# Calculated band gaps for crystals that contain tin

This entry gives band gaps for 11 crystals that contain tin. The values come from r2SCAN calculations in GPAW 26.7.0. The mean atomic mass is given for reference. It follows directly from the formula.

| crystal | mean atomic mass (u) | band gap (eV) |
|---|---|---|
| ZrAg5Sn2 (Pmm2) | 108 | 0.000 |
| ZnSnTeSe (P4/mmm) | 98 | 0.000 |
| SrSnSe3 (cubic perovskite) | 89 | 0.000 |
| MgZnSn2As4 (Aem2) | 78 | 0.207 |
| KSnP (P6_3mc) | 63 | 1.194 |
| NaLaSn2O6 (Fm-3m) | 50 | 2.525 |
| Si2GeSn3N8 (Pm) | 43 | 1.734 |
| BaAl2SnO6 (I-42m) | 41 | 1.397 |
| SrAl2SnO6 (P4/mmm) | 36 | 0.000 |
| Na4SnO3 (Cc) | 32 | 2.143 |
| Si2GeSnO8 (Pm) | 31 | 3.157 |

A larger band gap mostly goes with a lower mean atomic mass in this table. Compare KSnP with SrAl2SnO6. KSnP has the larger band gap (1.194 eV against 0.000 eV), but its mean atomic mass is higher (63 u against 36 u).

NaLaSn2O6 and BaAl2SnO6 also break the trend. NaLaSn2O6 has the larger band gap (2.525 eV against 1.397 eV), but its mean atomic mass of 50 u is higher than the 41 u of BaAl2SnO6. Split the table by whether the crystals contain oxygen. The 5 that do have a mean band gap of 1.844 eV. The others average 0.522 eV.